For 7 crystals that contain silver, the formation energy, mean nearest-neighbour distance and band gap were computed with r2SCAN+D4 using VASP, and the results are given in the table.

| crystal | structure | formation energy (eV/atom) | mean nearest-neighbour distance (Å) | band gap (eV) |
|---|---|---|---|---|
| AgTeSe2 | I4/mmm | -0.01 | 2.85 | 0.0 |
| AgSe3 | Im-3m | 0.04 | 2.75 | 0.0 |
| AgTe3 | Im-3m | -0.01 | 3.04 | 0.0 |
| AgInTe2 | P-4m2 | -0.34 | 2.78 | 0.3 |
| AgInTe2 | I-42d | -0.35 | 2.79 | 0.6 |
| Ag3PO3 | R3c | -1.01 | 1.92 | 1.4 |
| AgBO2 | I-42d | -1.62 | 1.72 | 1.7 |

Averaged over the 4 crystals that contain tellurium, the band gap is 0.2 eV. The remaining crystals give a mean of 1.0 eV. In most cases, a crystal with a higher formation energy than another has the smaller band gap of the two.